The mean nearest-neighbour distance and lattice parameter c reported here for 7 crystals of space group Ccce are calculated values. They were obtained with the unnamed plane-wave code, using r2SCAN.

| crystal | mean nearest-neighbour distance (Å) | c (Å) |
|---|---|---|
| AuPb4 | 2.9664 | 6.84 |
| AuSn4 | 2.8911 | 6.53 |
| PdSn4 | 2.8028 | 6.44 |
| PtSn4 | 2.8009 | 6.46 |
| AuGe4 | 2.6217 | 5.90 |
| Ga4Ag | 2.6135 | 5.56 |
| AuSi4 | 2.4522 | 5.64 |

The mean nearest-neighbour distance is largest for AuPb4 (2.9664 Å) and smallest for AuSi4 (2.4522 Å). Where the mean nearest-neighbour distance is larger, the lattice parameter c is mostly larger too. This trend is not followed by PdSn4 and PtSn4. For PdSn4, the mean nearest-neighbour distance is 2.8028 Å and the lattice parameter c is 6.44 Å, while for PtSn4 they are 2.8009 Å and 6.46 Å. Thus the mean nearest-neighbour distance of PdSn4 is larger, but its lattice parameter c is smaller. Descending the group in the series AuSi4 2.4522 Å, AuGe4 2.6217 Å, AuSn4 2.8911 Å, AuPb4 2.9664 Å leads to a higher mean nearest-neighbour distance at every step.